The following data cover 11 point defects in crystals that contain fluorine. For each crystal they give the maximum gap near the Fermi level and maximum atomic spin moment, calculated with WC in SIESTA 5.4.2. All calculations start from structures that had been relaxed with PBEsol.

```
crystal    crystal structure                                     defect  max. gap near the Fermi level (eV)  max. spin moment of an atom (μB)
K2MnF4                I4/mmm  F vacancy (6-fold site), cell of 27 atoms                                0.73                               4.8
MnNiF4                  Cmmm           F interstitial, cell of 25 atoms                                0.51                               4.5
Li2CrF6             P4_2/mnm                 Fe-doped, cell of 36 atoms                                1.43                               3.5
NaLiCr2F8               Immm                 Pb-doped, cell of 36 atoms                                1.20                               2.8
LiF                rock salt                 Pd-doped, cell of 54 atoms                                2.98                               0.8
GaF3                    R-3c           F interstitial, cell of 33 atoms                                1.92                               0.7
PbF2                    Pnma                                   12.5% In                                2.24                               0.5
NaMgF3                  Cmcm                                   16.7% Ga                                4.35                               0.4
AlF3                    R-3c                F vacancy, cell of 31 atoms                                4.87                               0.3
K9Te3H2F               P-3m1                 Cl-doped, cell of 30 atoms                                2.06                               0.2
K2PtF6                 P-3m1                K vacancy, cell of 26 atoms                                2.57                               0.2
```

The maximum gap near the Fermi level ranges from 0.51 eV for the F interstitial in MnNiF4 to 4.87 eV for the F vacancy in AlF3. Crystals with a larger maximum atomic spin moment tend to have a smaller maximum gap near the Fermi level. One exception concerns Pd-doped LiF and Cl-doped K9Te3H2F. Of the two, Pd-doped LiF has the larger maximum atomic spin moment, at 0.8 μB compared with 0.2 μB. Its maximum gap near the Fermi level of 2.98 eV is nevertheless larger than the 2.06 eV found for Cl-doped K9Te3H2F.